### Table of longitudinal speed of sound, Debye temperature and mean nearest-neighbour distance for crystals that contain oxygen

For 10 crystals that contain oxygen, the table shows the longitudinal speed of sound, Debye temperature and mean nearest-neighbour distance. These were obtained from MACE-MPA-0 calculations in MACE. The mean atomic mass in the table was not calculated. It is taken from the formula.

| crystal | longitudinal speed of sound (km/s) | elastic Debye temperature (K) | mean atomic mass (u) | mean nearest-neighbour distance (Å) |
|---|---|---|---|---|
| BaSr2Ta3O9 (Cmmm) | 5.765 | 412.69 | 67 | 2.201 |
| Cd4SO3 (Pm-3m) | 4.867 | 321.42 | 66 | 2.484 |
| IrWO5 (Amm2) | 5.416 | 367.08 | 65 | 1.917 |
| TaMoO4 (Cmmm) | 6.444 | 446.19 | 57 | 2.024 |
| RbLaSn2O6 (P4/mmm) | 6.182 | 487.87 | 56 | 2.218 |
| TaSbO5 (Cc) | 5.576 | 469.73 | 55 | 1.943 |
| ZrHfSn2O8 (P-4m2) | 5.668 | 316.62 | 53 | 2.078 |
| TaVO4 (P2_1) | 6.222 | 491.32 | 49 | 2.026 |
| GaInCu2O4 (P-3m1) | 5.579 | 384.36 | 47 | 1.926 |
| Ca2MgO3 (P-3m1) | 8.008 | 671.83 | 25 | 2.305 |

Of all crystals in the table, Ca2MgO3 has the highest longitudinal speed of sound, at 8.008 km/s. The lowest longitudinal speed of sound belongs to Cd4SO3, at 4.867 km/s. Crystals with a higher Debye temperature mostly have a higher longitudinal speed of sound as well. There are exceptions.

IrWO5 and ZrHfSn2O8 go against this tendency. The Debye temperature of IrWO5 is higher, 367.08 K against 316.62 K. Yet its longitudinal speed of sound is lower, 5.416 km/s against 5.668 km/s. RbLaSn2O6 and TaMoO4 also depart from the trend. With 487.87 K, RbLaSn2O6 has a higher Debye temperature than TaMoO4, which has 446.19 K. The longitudinal speed of sound of RbLaSn2O6 (6.182 km/s) is still lower than the longitudinal speed of sound of TaMoO4 (6.444 km/s).